We calculated density of states near the Fermi level, volume per atom and density for 9 crystals of two elements with LDA, using GPAW, and put the results in the table below. Just to be clear, the mean atomic mass comes from the formula, not from the calculations.

```
crystal,structure,mean atomic mass (u),DOS within 0.2 eV of the Fermi level (states/eV per atom),volume per atom (Å³),density (g/cm³)
NbS,NiAs type,62.5,0.636,14.8,7.01
Ga3Te,Fm-3m,84.2,0.538,20.7,6.74
LaRh2,cubic Laves,114.9,0.462,17.8,10.70
PdS,NiAs type,69.2,0.445,15.4,7.46
GaSe,rock salt,74.3,0.384,19.4,6.35
Al3Ni,Pmmm,34.9,0.373,13.5,4.30
In2Cu,antifluorite,97.7,0.322,19.5,8.32
AlAg,P-3m1,67.4,0.307,15.8,7.07
CdAg3,I4/mmm,109.0,0.262,16.6,10.90
```

Ga3Te has the largest volume per atom here, 20.7 Å³. At the other end is Al3Ni, with 13.5 Å³. Roughly speaking, crystals with a larger volume per atom tend to have a higher mean atomic mass too. One exception is Ga3Te against LaRh2: Ga3Te has the larger volume per atom (20.7 Å³ versus 17.8 Å³), but its mean atomic mass is lower, 84.2 u versus 114.9 u.